# Single layers: ionisation energy and band gap

This page collects calculated ionisation energy and band gap for 8 single layers. The calculations were carried out in Quantum ESPRESSO 7.5 at the rev-vdW-DF2 level. The crystal structures had been relaxed with PBEsol before these calculations.

| crystal | ionisation energy (eV) | band gap (eV) |
|---|---|---|
| Bi4Sb2S9 | 6.168 | 0.8 |
| ZrHfP2ICl | 5.729 | 1.1 |
| Bi4Sb2Te4S5 | 5.578 | 0.6 |
| Bi4Sb2Te9 | 5.304 | 0.8 |
| CdSe | 5.170 | 0.3 |
| PbSe | 4.537 | 1.2 |
| GeSe | 4.483 | 1.0 |
| SnSe | 4.268 | 0.7 |

Among the listed crystals, the band gap is largest for PbSe, at 1.2 eV, and smallest for CdSe, at 0.3 eV. Between ionisation energy and band gap, no clear connection can be made out for these crystals.